### Table of volume per atom and density: crystals of space group P4/mmm

The table collects calculated volume per atom and density for 7 crystals of space group P4/mmm. The method was PBE, and the unnamed program. The column for mean atomic mass is included for comparison. It is fixed by the formula rather than obtained from the calculations.

| crystal | volume per atom (Å³) | mean atomic mass (u) | density (g/cm³) |
|---|---|---|---|
| Si4S | 17.68 | 29 | 2.7 |
| SiB | 10.93 | 19 | 3.0 |
| Si2I | 23.78 | 61 | 4.3 |
| SnH | 18.49 | 60 | 5.4 |
| Zr2PdS3 | 16.88 | 64 | 6.3 |
| Hf5S3 | 29.23 | 124 | 7.0 |
| Bi2TeO3 | 19.44 | 99 | 8.4 |

The volume per atom ranges from 10.93 Å³ for SiB to 29.23 Å³ for Hf5S3. As a rule, though not always, the crystals whose volume per atom is larger are also those whose mean atomic mass is higher. An exception is SnH: its volume per atom is larger than that of Zr2PdS3 (18.49 Å³ against 16.88 Å³), yet its mean atomic mass is lower (60 u against 64 u).